The table lists density of states near the Fermi level and volume per atom for 12 crystals that contain tantalum. All values were calculated with optB86b-vdW in VASP 6.6.1.

\begin{tabular}{lrrr}
\hline
crystal & structure & DOS within 0.2 eV of the Fermi level (states/eV per atom) & volume per atom (Å³) \\
\hline
TaAl & WC type & 0.504 & 17.1 \\
Ta2VN3 & Amm2 & 0.102 & 10.1 \\
TaSe2 & P6\_3/mmc & 0.798 & 21.8 \\
TiTaNb2N4 & P4/mmm & 0.477 & 10.5 \\
Ta4Al3Ru & Im-3m & 0.950 & 16.3 \\
TaWMoAs3 & P3m1 & 0.540 & 16.6 \\
Ta2NbN3 & Amm2 & 0.049 & 10.9 \\
ZrTi2TaSi4 & Pmmm & 0.556 & 15.7 \\
TaTeS & P-6m2 & 1.163 & 22.5 \\
TaAlCoCu & Pmm2 & 0.669 & 13.6 \\
Ta3W5 & Im-3m & 0.487 & 16.5 \\
TaNb4N5 & C2/m & 0.403 & 10.9 \\
\hline
\end{tabular}

Volume per atom ranges from 10.1 Å³ for Ta2VN3 to 22.5 Å³ for TaTeS. A larger volume per atom mostly goes with a higher density of states near the Fermi level in this table. An example that breaks the trend is TaAl, whose volume per atom of 17.1 Å³ is larger than the 16.3 Å³ of Ta4Al3Ru, but whose density of states near the Fermi level of 0.504 states/eV per atom is lower than the 0.950 states/eV per atom of Ta4Al3Ru. Ta4Al3Ru and Ta3W5 have nearly the same volume per atom, 16.3 Å³ and 16.5 Å³. Their density of states near the Fermi level differs clearly: 0.950 states/eV per atom for Ta4Al3Ru, 0.487 states/eV per atom for Ta3W5.